MACE-MPA-0+D3(BJ) calculations in MACE gave the change in volume per atom and distance to the site's neighbours listed here for 18 point defects in crystals that contain tungsten.

| crystal | crystal structure | defect | change in volume (%) | mean distance to neighbours (Å) |
|---|---|---|---|---|
| WMo3S8 | Pmm2 | N-doped, cell of 24 atoms | −1.185 | 2.0441 |
| WSe2 | P6_3/mmc | P-doped, cell of 24 atoms | −0.623 | 2.4081 |
| W4Se3S5 | Pm | 25% V | −0.569 | 2.3997 |
| WMoS4 | P-6m2 | P-doped, cell of 24 atoms | −0.474 | 2.4130 |
| W3MoTe4Se4 | P3m1 | P-doped, cell of 36 atoms | −0.290 | 2.4105 |
| SrWO4 | I4_1/a | 6.25% N | −0.227 | 1.8232 |
| W2Se3S | P-3m1 | 16.7% P | −0.205 | 2.3942 |
| W2MoS6 | Cm | Nb-doped, cell of 36 atoms | 0.165 | 2.4409 |
| WTeS | P-6m2 | Bi-doped, cell of 24 atoms | 0.179 | 2.8668 |
| MgZnW2O8 | P2 | Ta-doped, cell of 24 atoms | 0.339 | 2.0247 |
| WMoSe2S2 | P-6m2 | 12.5% As, +1.5% biaxial strain in the (0001) plane | 0.346 | 2.5546 |
| WSeS | P6_3mc | Br-doped, cell of 24 atoms | 0.372 | 2.5887 |
| WMoSe4 | P-3m1 | 16.7% Nb | 0.451 | 2.5735 |
| W2TeS3 | R3m | 8.33% Cl | 0.834 | 2.4863 |
| WTeSe | P-6m2 | Nb-doped, cell of 24 atoms | 0.870 | 2.7596 |
| WSnSeS3 | P3m1 | Br-doped, cell of 24 atoms | 1.183 | 2.7417 |
| WMoTe2Se2 | P3m1 | Sc-doped, cell of 24 atoms | 1.607 | 2.7112 |
| WMoSe3S | P3m1 | Bi-doped, cell of 24 atoms | 3.691 | 2.7346 |

Change in volume per atom and distance to the site's neighbours mostly rise together: a larger change in volume per atom usually means a larger distance to the site's neighbours. Ta-doped MgZnW2O8 goes against this: its change in volume per atom is larger than that of P-doped WMoS4 (0.339 % against −0.474 %), yet its distance to the site's neighbours is smaller (2.0247 Å against 2.4130 Å). Averaged over the 11 crystals that contain selenium, the distance to the site's neighbours is 2.5706 Å. For the others it is 2.2999 Å.